# Crystals of three elements: elastic constant C11 and shear modulus

Below are elastic constant C11 and shear modulus of 12 crystals of three elements. All values were calculated in UPET with PET-OMat-S.

```
crystal,C11 (GPa),shear modulus (GPa)
WMoGe (R3m),215.7,63
Si3GeSn4 (R3m),70.2,20
InPt5Pb (P4/mmm),190.5,47
Fe4Si3Pb (R3),220.1,58
KPdF3 (cubic perovskite),122.4,22
Ga2RhRu (P4/mmm),298.2,84
VCrN2 (P4/mmm),408.9,116
Ca3SeC (Pm-3m),123.4,42
Al6AsN5 (P31m),278.5,91
Cd6TeSe5 (P3m1),62.1,15
In4CuPd (P4/mmm),90.1,21
InAlN2 (R-3m),374.4,118
```

Of all entries, InAlN2 has the highest shear modulus and Cd6TeSe5 the lowest shear modulus, at 118 GPa and 15 GPa. Where the elastic constant C11 is higher, the shear modulus is mostly higher as well. Compared with WMoGe, Fe4Si3Pb has the higher elastic constant C11 (220.1 GPa against 215.7 GPa), yet its shear modulus of 58 GPa is lower than the 63 GPa of WMoGe. Mean shear modulus: 108 GPa for the 3 crystals that contain nitrogen, 41 GPa for the rest.